I ran PET-MAD-S 1.6 calculations in UPET 0.3.1 for 16 crystals that contain mercury. The table gives the resulting mean nearest-neighbour distance and shear modulus for each of them.

| crystal | structure | mean nearest-neighbour distance (Å) | shear modulus (GPa) |
|---|---|---|---|
| Be4HgSe4S | Imm2 | 2.2560 | 42 |
| MgZn3Cd2Hg2Se8 | Cm | 2.5196 | 20 |
| Zn3Cd4HgSe8 | Cm | 2.5284 | 19 |
| MgHg7Se2S6 | P3m1 | 2.5628 | 14 |
| Cd2HgSeS2 | Imm2 | 2.5691 | 14 |
| CdHgSeS | P222_1 | 2.5897 | 14 |
| Zn3Hg3Te4Se2 | Cm | 2.5991 | 17 |
| Mg2Cd2HgSe5 | R3m | 2.6161 | 15 |
| MgCd2HgSe4 | Cm | 2.6170 | 16 |
| HgCdSe2 | R3m | 2.6644 | 14 |
| CdHg2Se3 | P3m1 | 2.6701 | 13 |
| MgZnHgTe3 | C222 | 2.7336 | 16 |
| Cd3HgPb2Te4Se2 | Cm | 2.7761 | 12 |
| Hg2PbP2 | P-4m2 | 2.8161 | 16 |
| LiHg | CsCl type | 2.8551 | 13 |
| AuHgSn8 | C222 | 2.9160 | 10 |

As a rule, where the mean nearest-neighbour distance is larger, the shear modulus is lower. There are exceptions, such as MgCd2HgSe4 and MgHg7Se2S6: MgCd2HgSe4 has the larger mean nearest-neighbour distance (2.6170 Å against 2.5628 Å), yet its shear modulus is higher (16 GPa against 14 GPa).